# Table of volume per atom, formation energy and maximum atomic spin moment for crystals that contain thallium

The table below gives the volume per atom, formation energy and maximum atomic spin moment of 7 crystals that contain thallium, calculated with PBE in VASP. Unlike the other columns, the mean atomic mass needs no calculation, since the formula alone fixes it.

```json
[
  {"crystal": "Tl5Ni9B4", "structure": "P6/mmm", "volume per atom (Å³)": 13.9, "mean atomic mass (u)": 88.5, "formation energy (eV/atom)": 0.00, "max. spin moment of an atom (μB)": 0.0},
  {"crystal": "TlNiPd", "structure": "Pnma", "volume per atom (Å³)": 16.4, "mean atomic mass (u)": 123.2, "formation energy (eV/atom)": 0.08, "max. spin moment of an atom (μB)": 0.0},
  {"crystal": "ZrTl6Co6", "structure": "Immm", "volume per atom (Å³)": 17.6, "mean atomic mass (u)": 128.5, "formation energy (eV/atom)": 0.39, "max. spin moment of an atom (μB)": 1.5},
  {"crystal": "Y3Mn2Ga5Tl4", "structure": "Immm", "volume per atom (Å³)": 21.4, "mean atomic mass (u)": 110.2, "formation energy (eV/atom)": -0.17, "max. spin moment of an atom (μB)": 3.4},
  {"crystal": "TlFe3Te3", "structure": "P6_3/m", "volume per atom (Å³)": 23.5, "mean atomic mass (u)": 107.8, "formation energy (eV/atom)": -0.13, "max. spin moment of an atom (μB)": 2.2},
  {"crystal": "Tl2NiAuBi2", "structure": "Pna2_1", "volume per atom (Å³)": 26.4, "mean atomic mass (u)": 180.4, "formation energy (eV/atom)": 0.02, "max. spin moment of an atom (μB)": 0.0},
  {"crystal": "Nd3Tl", "structure": "Cu3Au type", "volume per atom (Å³)": 31.0, "mean atomic mass (u)": 159.3, "formation energy (eV/atom)": -0.25, "max. spin moment of an atom (μB)": 3.3}
]
```

The mean maximum atomic spin moment is 0.0 μB for the 3 crystals that contain nickel and 2.6 μB for all the others. As a rule, the crystals with a larger maximum atomic spin moment have a lower formation energy, though the rule is not strict. A counterexample is ZrTl6Co6, which has a larger maximum atomic spin moment than Tl5Ni9B4 (1.5 μB against 0.0 μB) and still a formation energy that is higher (0.39 eV/atom against 0.00 eV/atom). A known tendency of PBE is slightly too large volumes, and with them slightly too low densities.